Crystals that contain germanium: effective hole mass, minimum optical phonon frequency and density

For 7 crystals that contain germanium, the table gives the effective hole mass, minimum optical phonon frequency and density that CP2K yields at the PBE level. Unlike the other columns, the mean atomic mass depends only on the formula.

\begin{tabular}{lrrrrr}
\hline
crystal & structure & mean atomic mass (u) & hole mass (mₑ) & min. optical phonon at Γ (cm⁻¹) & density (g/cm³) \\
\hline
Si5Ge & Imm2 & 36 & 0.2 & 119 & 2.818 \\
Si3Ge & P3m1 & 39 & 0.2 & 88 & 3.073 \\
SiGe & Pmm2 & 50 & 0.1 & 78 & 3.785 \\
GeO2 & P4\_2/mnm & 35 & 1.4 & 191 & 5.858 \\
Ge2PbC3 & P3m1 & 65 & 0.3 & 83 & 7.343 \\
TiPtGe & half-Heusler & 105 & 0.6 & 192 & 9.714 \\
HfPtGe & half-Heusler & 149 & 0.3 & 167 & 12.591 \\
\hline
\end{tabular}

Where the effective hole mass is larger, the minimum optical phonon frequency is usually higher too. Ge2PbC3 and Si5Ge run against this tendency: Ge2PbC3 has the larger effective hole mass of the two (0.3 mₑ against 0.2 mₑ), yet its minimum optical phonon frequency, 83 cm⁻¹, is lower than that of Si5Ge, 119 cm⁻¹. Splitting the table, we find a mean minimum optical phonon frequency of 95 cm⁻¹ for the 3 crystals that contain silicon and of 158 cm⁻¹ for all others. The minimum optical phonon frequency reaches its maximum for TiPtGe (192 cm⁻¹) and its minimum for SiGe (78 cm⁻¹).